Computed ionisation energy and minimum direct gap of films with (100) faces

Given below: ionisation energy and minimum direct gap of 12 films with (100) faces. All values were calculated with LDA, using SIESTA 5.4.2. Before these calculations, the structures had been relaxed with PBE.

| crystal | crystal structure | film | ionisation energy (eV) | minimum direct gap (eV) |
|---|---|---|---|---|
| YZnAsO(100) | P4/nmm | 5.9 Å | 3.6 | 0.5 |
| HfO2(100) | P4_2/nmc | 10.8 Å | 6.2 | 3.8 |
| GaAlAs2(100) | Pmn2_1 | 6.1 Å | 5.5 | 1.3 |
| Zn4CdS5(100) | I-4m2 | 5.9 Å | 6.1 | 2.1 |
| Ge4Se5S3(100) | C2 | 15.3 Å | 5.8 | 1.3 |
| Mg3ZnO4(100) | I4/mmm | 4.3 Å | 5.2 | 2.9 |
| MgCd3HgTe5(100) | Imm2 | 4.7 Å | 5.5 | 1.9 |
| ZrO2(100) | Pca2_1 | 5.3 Å | 7.5 | 3.6 |
| Li3PSe2S2(100) | P-42_1m | 9.2 Å | 5.9 | 2.1 |
| SiGe5(100) | I-4m2 | 4.0 Å, H-capped | 5.0 | 1.8 |
| Al2Ga3As5(100) | Imm2 | 6.1 Å | 5.3 | 0.6 |
| YClO(100) | P4/nmm | 3.9 Å | 7.4 | 5.1 |

Range of the ionisation energy: from 3.6 eV for YZnAsO(100) to 7.5 eV for ZrO2(100). The minimum direct gap tends to be larger where the ionisation energy is higher.

Counterexample: Ge4Se5S3(100) and Mg3ZnO4(100). Ionisation energy: 5.8 eV and 5.2 eV. Minimum direct gap: 1.3 eV and 2.9 eV. So Ge4Se5S3(100) has the higher ionisation energy and yet the smaller minimum direct gap. Mg3ZnO4(100) and Al2Ga3As5(100): ionisation energy 5.2 eV and 5.3 eV, minimum direct gap 2.9 eV and 0.6 eV. Almost equal in the one, clearly apart in the other.